**Crystals with the antifluorite structure and their calculated formation energy, density and volume per atom**

For 10 crystals with the antifluorite structure, I calculated the formation energy, density and volume per atom with WC, using GPAW 26.7.0. The values are collected below. Note that the mean atomic mass column comes from the chemical formula, not from the calculations.

```
crystal  formation energy (eV/atom)  mean atomic mass (u)  density (g/cm³)  volume per atom (Å³)
Mg2Pb                        −0.121                  85.3            5.345                  26.5
In2Ge                         0.102                 100.8            6.489                  25.8
Mg2Sn                        −0.234                  55.8            3.629                  25.5
In2Si                         0.224                  85.9            5.828                  24.5
Mg2Ge                        −0.293                  40.4            3.110                  21.6
Mg2Si                        −0.171                  25.6            2.007                  21.1
Sn2C                          1.328                  83.1            6.762                  20.4
Ca2C                          0.287                  30.7            2.546                  20.0
Hg2C                          1.505                 137.7           12.931                  17.7
Be2C                         −0.259                  10.0            2.449                   6.8
```

The density and the formation energy broadly rise together. Crystals with a higher density mostly also have a higher formation energy. An exception is Mg2Pb: its density (5.345 g/cm³) is higher than that of Ca2C (2.546 g/cm³), yet its formation energy (−0.121 eV/atom) is lower than that of Ca2C (0.287 eV/atom). Along Mg2Si −0.171 eV/atom, Mg2Ge −0.293 eV/atom, Mg2Sn −0.234 eV/atom, Mg2Pb −0.121 eV/atom, where a single element moves down its group, the formation energy goes up at some steps and down at others.